## Computed longitudinal speed of sound, density and Young's modulus of crystals of three elements

The values of longitudinal speed of sound, density and Young's modulus in the table come from MACE-MPA-0 calculations in MACE 0.3.16 on 15 crystals of three elements.

```json
[
  {"crystal": "MoSiGe", "structure": "C2/m", "longitudinal speed of sound (km/s)": 7.17, "density (g/cm³)": 7.51, "Young's modulus (GPa)": 352.1},
  {"crystal": "HfTiN", "structure": "Cmmm", "longitudinal speed of sound (km/s)": 6.11, "density (g/cm³)": 9.53, "Young's modulus (GPa)": 280.9},
  {"crystal": "ZrTa5N6", "structure": "C2/m", "longitudinal speed of sound (km/s)": 5.46, "density (g/cm³)": 13.19, "Young's modulus (GPa)": 220.0},
  {"crystal": "Mn3InC", "structure": "Pm-3m", "longitudinal speed of sound (km/s)": 5.71, "density (g/cm³)": 7.64, "Young's modulus (GPa)": 204.5},
  {"crystal": "NiPt3Si4", "structure": "Pm", "longitudinal speed of sound (km/s)": 5.03, "density (g/cm³)": 10.84, "Young's modulus (GPa)": 188.2},
  {"crystal": "ZrWN2", "structure": "P-6", "longitudinal speed of sound (km/s)": 5.47, "density (g/cm³)": 10.82, "Young's modulus (GPa)": 156.7},
  {"crystal": "NbBS4", "structure": "I4_1/amd", "longitudinal speed of sound (km/s)": 6.29, "density (g/cm³)": 3.61, "Young's modulus (GPa)": 92.8},
  {"crystal": "YPtBi", "structure": "half-Heusler", "longitudinal speed of sound (km/s)": 3.52, "density (g/cm³)": 10.71, "Young's modulus (GPa)": 91.8},
  {"crystal": "InBP2", "structure": "P3m1", "longitudinal speed of sound (km/s)": 4.89, "density (g/cm³)": 4.26, "Young's modulus (GPa)": 63.3},
  {"crystal": "PtMoSi", "structure": "half-Heusler", "longitudinal speed of sound (km/s)": 4.77, "density (g/cm³)": 10.46, "Young's modulus (GPa)": 54.0},
  {"crystal": "GaIn4Sb5", "structure": "Imm2", "longitudinal speed of sound (km/s)": 3.52, "density (g/cm³)": 5.44, "Young's modulus (GPa)": 49.3},
  {"crystal": "MgZrS3", "structure": "Cm", "longitudinal speed of sound (km/s)": 3.85, "density (g/cm³)": 3.13, "Young's modulus (GPa)": 45.1},
  {"crystal": "Cd2TeSe", "structure": "P-4m2", "longitudinal speed of sound (km/s)": 3.14, "density (g/cm³)": 5.37, "Young's modulus (GPa)": 34.0},
  {"crystal": "ZnAg2O2", "structure": "P2_1/c", "longitudinal speed of sound (km/s)": 3.59, "density (g/cm³)": 6.91, "Young's modulus (GPa)": 32.0},
  {"crystal": "Li2LaCd", "structure": "Heusler", "longitudinal speed of sound (km/s)": 2.73, "density (g/cm³)": 4.69, "Young's modulus (GPa)": 24.0}
]
```

The table places MoSiGe at the top in longitudinal speed of sound, with 7.17 km/s, and Li2LaCd at the bottom, with 2.73 km/s. Where the Young's modulus is higher, the longitudinal speed of sound is usually higher too. One exception involves ZrTa5N6 and NbBS4. The Young's modulus of ZrTa5N6 is higher (220.0 GPa against 92.8 GPa), but its longitudinal speed of sound is lower (5.46 km/s against 6.29 km/s). YPtBi and MgZrS3 likewise break the pattern. YPtBi shows the higher Young's modulus, 91.8 GPa compared with 45.1 GPa, but its longitudinal speed of sound is lower, at 3.52 km/s compared with 3.85 km/s for MgZrS3. For the 3 crystals that contain nitrogen, the mean longitudinal speed of sound is 5.68 km/s, while the remaining crystals average 4.52 km/s. NbBS4 and YPtBi have nearly the same Young's modulus (92.8 GPa and 91.8 GPa) but clearly different values of the longitudinal speed of sound (6.29 km/s and 3.52 km/s).